## Results for crystals of space group Pmm2: formation energy and transverse speed of sound

Here the calculated formation energy and transverse speed of sound are shown for 11 crystals of space group Pmm2. The values come from PET-MAD-S 1.6 calculations carried out in UPET 0.3.1.

| crystal | formation energy (eV/atom) | transverse speed of sound (km/s) |
|---|---|---|
| AlGa3Sb2As2 | -0.34 | 2.63 |
| AlInBiAs | -0.21 | 2.06 |
| Al4AsP3 | -0.70 | 4.10 |
| Zn3CdTe3S | -0.64 | 2.01 |
| GaInBiAs | -0.17 | 1.94 |
| GaIn3As2N2 | -0.08 | 2.47 |
| Cd4TeSe3 | -0.71 | 1.61 |
| InCuAg2 | 0.02 | 1.71 |
| Al3InSb2AsP | -0.37 | 2.68 |
| GaIn3Sb3P | -0.22 | 2.10 |
| Ba4AlSn3 | -0.72 | 1.83 |

- The formation energy ranges from -0.72 eV/atom for Ba4AlSn3 to 0.02 eV/atom for InCuAg2.
- In this table, the formation energy and the transverse speed of sound show no clear relation to each other.
- Compare Al4AsP3 and Cd4TeSe3: the formation energy is nearly equal (-0.70 eV/atom and -0.71 eV/atom), yet the transverse speed of sound differs clearly (4.10 km/s and 1.61 km/s).